# Computed effective hole mass and effective electron mass of selected crystals that contain aluminium

We computed the effective hole mass and effective electron mass of 7 crystals that contain aluminium with PBEsol+U in VASP 6.6.1. The values are listed below. All structures were taken from an earlier relaxation with PBEsol. The column with the mean atomic mass contains no calculated values. These follow from the formula of each crystal.

```
crystal     structure  mean atomic mass (u)  hole mass (mₑ)  electron mass (mₑ)
MgZnAl4Se8      F-43m                    59           0.569               0.425
MgAl2Se4       spinel                    56           0.618               0.355
Zn2AlIn3O8       R-3m                    45           1.439               0.223
LuAl2GaO6          Cm                    39           2.286               0.354
Zn2AlGa3O8       R-3m                    35           2.101               0.268
Sc3Zn2AlO8       R-3m                    30           0.953               0.388
Al3NO3           R-3m                    20           1.002               0.362
```

The largest effective hole mass in the table belongs to LuAl2GaO6, with 2.286 mₑ, and the smallest effective hole mass to MgZnAl4Se8, with 0.569 mₑ. In most cases, a larger effective electron mass goes together with a smaller effective hole mass. LuAl2GaO6 is an exception to this trend: its effective electron mass is larger than that of Zn2AlIn3O8 (0.354 mₑ against 0.223 mₑ), yet its effective hole mass is larger (2.286 mₑ against 1.439 mₑ).